We calculated the gap between filled and empty levels, substitution energy and distance to the site's neighbours of 13 calcium-doped crystals with r2SCAN. The runs were done in the unnamed plane-wave code. The table shows the results.

```
crystal    crystal structure                      defect  gap between filled and empty levels (eV)  substitution energy (eV)  mean distance to neighbours (Å)
MgSe                wurtzite  Ca-doped, cell of 36 atoms                                       3.3                    −0.923                           2.7909
CdS                rock salt  Ca-doped, cell of 32 atoms                                       0.7                    −3.388                           2.7967
Na2Ge3P3                C2/m  Ca-doped, cell of 32 atoms                                       0.0                    −0.226                           3.3518
SrSiO3      cubic perovskite  Ca-doped, cell of 40 atoms                                       3.9                    −0.367                           2.5518
SrLu2O4                 Cmcm  Ca-doped, cell of 28 atoms                                       3.5                    −0.145                           2.4981
LaAlO3                  R-3c  Ca-doped, cell of 40 atoms                                       0.0                     3.826                           2.6895
Sr3V2O8                 R-3m  Ca-doped, cell of 52 atoms                                       4.1                     0.403                           2.4839
YP5                   P2_1/m  Ca-doped, cell of 36 atoms                                       0.0                     1.436                           3.0414
SrCl2               fluorite  Ca-doped, cell of 48 atoms                                       5.9                     0.548                           2.9502
ScNbO4                  P2/c  Ca-doped, cell of 24 atoms                                       0.0                     4.250                           2.2961
ZnS                 wurtzite  Ca-doped, cell of 36 atoms                                       2.7                    −1.737                           2.6279
Cu2ZnSnS4              I-42m  Ca-doped, cell of 32 atoms                                       0.0                    −1.764                           2.6301
BaTiO3                   R3m  Ca-doped, cell of 45 atoms                                       2.8                     0.307                           2.7990
```

The gap between filled and empty levels and the substitution energy show no clear relation in this table. The largest value of the substitution energy is 4.250 eV, for Ca-doped ScNbO4. The smallest is −3.388 eV, for Ca-doped CdS. The defects are neutral. Their energies are for atoms exchanged with the pure elements.